We calculated the band gap and ionisation energy for 15 films that contain magnesium with r2SCAN in GPAW. The results are given in the table.

| crystal | crystal structure | film | band gap (eV) | ionisation energy (eV) |
|---|---|---|---|---|
| MgAl2C2(10-11) | P-3m1 | 5.2 Å | 1.56 | 3.650 |
| LiMgAs(110) | half-Heusler | 11.0 Å | 1.87 | 4.755 |
| MgGeSb2(11-20) | P3m1 | 8.9 Å | 0.18 | 4.933 |
| MgGeO2(001) | Pnma | 15.1 Å | 1.81 | 5.439 |
| MgHg2Te3(100) | I-4m2 | 9.2 Å | 1.37 | 5.447 |
| MgCdHgTe3(010) | Imm2 | 6.9 Å | 1.71 | 5.449 |
| MgO(10-10) | wurtzite | 14.3 Å | 3.57 | 5.640 |
| Mg2SeS(100) | Pmmn | 3.8 Å | 2.53 | 5.644 |
| MgSiN2(010) | Pna2_1 | 9.7 Å | 3.51 | 5.663 |
| Mg4PBr5(10-10) | P-62m | 13.6 Å | 2.93 | 5.788 |
| MgBeHgS3(11-20) | P3m1 | 7.7 Å | 2.35 | 6.047 |
| MgZn2O3(010) | Imm2 | 19.4 Å | 2.04 | 6.290 |
| MgCd2S3(010) | Imm2 | 12.2 Å | 2.47 | 6.542 |
| MgTiO3(001) | C2/m | 12.7 Å | 3.37 | 6.847 |
| MgHf2O5(010) | Cmcm | 10.3 Å | 4.05 | 7.383 |

When the crystals were compared by ionisation energy and by band gap, a higher ionisation energy was mostly matched by a larger band gap. For MgZn2O3(010) compared with MgO(10-10), the tendency was reversed. The ionisation energy was 6.290 eV against 5.640 eV, while the band gap was 2.04 eV against 3.57 eV, so MgZn2O3(010) had the higher ionisation energy and still the smaller band gap. Taking only the 5 crystals that contain oxygen, we obtained a mean ionisation energy of 6.320 eV, compared with 5.392 eV for all others. At one end of the range stood MgHf2O5(010), with an ionisation energy of 7.383 eV, the highest ionisation energy in the table. At the other end stood MgAl2C2(10-11), with 3.650 eV.